### Crystals that contain lutetium compared by band gaps

Values: band gaps of 12 crystals that contain lutetium, obtained from PBEsol calculations run in CP2K. The crystal structures were relaxed beforehand with r2SCAN. Unlike the other columns, the mean atomic mass is fixed by the formula.

\begin{tabular}{lrrr}
\hline
crystal & structure & band gap (eV) & mean atomic mass (u) \\
\hline
LuScO3 & R-3 & 4.32 & 53.6 \\
Lu2ScNbO7 & Cm & 3.99 & 54.5 \\
LuTa2AlO8 & P2 & 3.60 & 57.7 \\
LuYO3 & R-3c & 2.90 & 62.4 \\
LuYO3 & P3m1 & 3.99 & 62.4 \\
LuInO3 & R-3c & 1.32 & 67.6 \\
LuNi2Si2 & I4/mmm & 0.00 & 69.7 \\
LuGa2Ni2 & I4/mmm & 0.00 & 86.4 \\
NaLuRhSb & P-43m & 0.00 & 105.7 \\
NaLuRhSb & F-43m & 0.00 & 105.7 \\
LaLuSe3 & Pnma & 1.78 & 110.2 \\
LuAgSe2 & P2\_12\_12\_1 & 1.12 & 110.2 \\
\hline
\end{tabular}

The 6 crystals that contain oxygen average 3.35 eV in band gap, the others 0.48 eV. Crystals with a higher mean atomic mass mostly have a smaller band gap. The trend fails for LaLuSe3 against LuNi2Si2. With the higher mean atomic mass (110.2 u against 69.7 u), LaLuSe3 has the larger band gap (1.78 eV against 0.00 eV).